Calculated minimum direct gap and ionisation energy of films with (001) faces

In the table that follows, each of 9 films with (001) faces is listed with its minimum direct gap and ionisation energy, as calculated in GPAW 26.7.0 with PBE. We start from structures that had already been relaxed with LDA.

```
crystal	crystal structure	film	minimum direct gap (eV)	ionisation energy (eV)
Fe3Se2S4(001)	–	8 Å, Se at the surface	0.413	4.35
FeS2(001)	–	8 Å, S at the surface	0.647	4.50
PbS(001)	rock salt	11.7 Å	1.218	4.21
TiO2(001)	P4_2/mnm	7.3 Å	1.650	5.60
ZnSnO3(001)	C2/m	11.6 Å	1.763	7.70
Ta2O5(001)	C2/m	13.8 Å	2.360	6.37
MgO(001)	rock salt	6.2 Å	3.593	5.16
ZrHfO4(001)	P2_1/c	10.7 Å	3.631	6.50
SiO2(001)	P4_12_12	6.8 Å	3.820	7.88
```

- Of all the crystals in the table, SiO2(001) has the largest minimum direct gap, 3.820 eV, and Fe3Se2S4(001) the smallest, 0.413 eV.
- Broadly speaking, the crystals with a higher ionisation energy are also those with a larger minimum direct gap, though the link is a tendency rather than a rule.
- One exception is ZnSnO3(001) compared with MgO(001). Its ionisation energy of 7.70 eV exceeds the 5.16 eV of MgO(001), while its minimum direct gap of 1.763 eV is smaller than the 3.593 eV of MgO(001).
- For the 3 crystals that contain sulfur, the minimum direct gap averages 0.759 eV, whereas the remaining crystals have a mean of 2.803 eV.